## Computed band gaps for a set of crystals that contain germanium

This table contains 9 crystals that contain germanium. Their band gaps were not taken from experiment but calculated with HSE06@PBE in GPAW 26.7.0. The geometries are those obtained from an earlier relaxation with rev-vdW-DF2. The mean atomic mass listed in the table follows from the formula of each crystal rather than from the computed results.

| crystal | structure | mean atomic mass (u) | band gap (eV) |
|---|---|---|---|
| Mg3GeO4 | C2/m | 26.19 | 2.8 |
| GeSiO3 | R-3 | 29.74 | 3.8 |
| GeF2 | rutile | 36.88 | 4.1 |
| GeSn3O4 | P2_1 | 61.59 | 2.2 |
| GePbO2 | Pnma | 77.96 | 2.6 |
| Ge3Pb5O8 | Cm | 86.37 | 1.8 |
| GePb7O8 | Cm | 103.19 | 2.0 |
| Y2Ge2Te5 | P-3m1 | 106.79 | 1.3 |
| Ge2Sb4Te5Se3 | Cm | 107.66 | 0.5 |

Crystals with a larger band gap tend to have a lower mean atomic mass. An exception to this tendency is GeF2: its band gap is larger than that of Mg3GeO4 (4.1 eV against 2.8 eV), yet its mean atomic mass is higher (36.88 u against 26.19 u). Of all entries, GeF2 has the largest band gap, at 4.1 eV, and Ge2Sb4Te5Se3 the smallest, at 0.5 eV.